### Effective hole mass, minimum direct gap and effective electron mass of crystals of three elements

Here we give the effective hole mass, minimum direct gap and effective electron mass of 14 crystals of three elements. The values come from PBEsol+D3(BJ) calculations in GPAW. The atomic positions and cells had been relaxed with PBEsol before these runs. The calculations do not give the mean atomic mass. We obtain it from the formula.

| crystal | structure | hole mass (mₑ) | minimum direct gap (eV) | electron mass (mₑ) | mean atomic mass (u) |
|---|---|---|---|---|---|
| Cd3Te2Se | Imm2 | 0.125 | 0.469 | 0.049 | 112 |
| CsCu2I3 | Cmcm | 0.896 | 1.854 | 0.267 | 107 |
| MgCd2Te3 | Imm2 | 0.232 | 1.176 | 0.099 | 105 |
| MgCd2Se3 | Imm2 | 0.283 | 1.090 | 0.105 | 81 |
| KInSe2 | R-3m | 0.531 | 1.330 | 0.137 | 78 |
| ZnSiAs2 | I-42d | 0.152 | 1.032 | 0.341 | 61 |
| Zn3SeS2 | I-4m2 | 0.320 | 1.696 | 0.140 | 57 |
| Al2AsP | Pmn2_1 | 0.366 | 1.526 | 0.321 | 40 |
| ZnBeS2 | P3m1 | 0.543 | 3.138 | 0.481 | 35 |
| CdCO3 | R-3c | 1.613 | 3.673 | 0.579 | 34 |
| ZnSiN2 | P3m1 | 0.605 | 0.676 | 0.226 | 30 |
| KClO3 | P2_1/m | 5.953 | 5.405 | 1.985 | 25 |
| Si2CO6 | C2 | 2.690 | 6.345 | 0.530 | 18 |
| Li6MgF8 | Fm-3m | 3.545 | 8.406 | 0.738 | 15 |

The minimum direct gap ranges from 0.469 eV for Cd3Te2Se to 8.406 eV for Li6MgF8. The minimum direct gap and the effective hole mass tend to rise together. A larger minimum direct gap usually comes with a larger effective hole mass.

Compare Zn3SeS2 and ZnSiN2: minimum direct gap 1.696 eV and 0.676 eV, effective hole mass 0.320 mₑ and 0.605 mₑ. Here the crystal with the larger minimum direct gap has the smaller effective hole mass, against the trend. Split the table in two. The 3 crystals that contain oxygen have a mean minimum direct gap of 5.141 eV. The remaining ones average 2.036 eV.